## Calculated minimum direct gaps of crystals that contain sulfur

For 18 crystals that contain sulfur, the table gives minimum direct gaps as calculated with PBEsol in Quantum ESPRESSO 7.5. These calculations use structures previously relaxed with PBE. The mean atomic mass is not a calculated result but follows from the formula.

| crystal | structure | minimum direct gap (eV) | mean atomic mass (u) |
|---|---|---|---|
| ZnCd3Sn2Se5S | P3m1 | 0.626 | 89 |
| Li2S | antifluorite | 4.025 | 15 |
| Na2S | antifluorite | 2.339 | 26 |
| Sn4SeS7 | R3m | 0.879 | 65 |
| CdS | wurtzite | 0.942 | 72 |
| Zn5Pb2SeS6 | R3m | 1.038 | 72 |
| ZnS | P6_3mc | 1.903 | 49 |
| BeCd2HgS4 | Pm | 0.855 | 70 |
| Sc2CdS4 | I-4 | 2.566 | 47 |
| GaInAg2S4 | I-4 | 0.499 | 66 |
| MgCdTeS | R3m | 0.660 | 74 |
| Zn2CdHgS4 | P3m1 | 0.502 | 72 |
| Cd4Se3S | P-43m | 0.445 | 90 |
| Zn4PbS5 | I-4m2 | 1.639 | 63 |
| MgZn2HgS4 | P3m1 | 0.828 | 60 |
| ZrHfTi2S8 | Amm2 | 0.248 | 52 |
| MgCd3Se2S2 | P3m1 | 0.853 | 73 |
| Cd5Te4S | R3m | 0.173 | 110 |

- As a rule, where the minimum direct gap is larger, the mean atomic mass is lower.
- CdS and ZrHfTi2S8 run against this: CdS has the larger minimum direct gap (0.942 eV against 0.248 eV), yet its mean atomic mass is higher (72 u against 52 u).
- One more counterexample is given by Zn5Pb2SeS6 and MgZn2HgS4. The minimum direct gap of Zn5Pb2SeS6, 1.038 eV, is larger than the 0.828 eV of MgZn2HgS4, yet the mean atomic mass of Zn5Pb2SeS6, 72 u, is higher than the 60 u of MgZn2HgS4.
- The minimum direct gap ranges from 0.173 eV for Cd5Te4S to 4.025 eV for Li2S.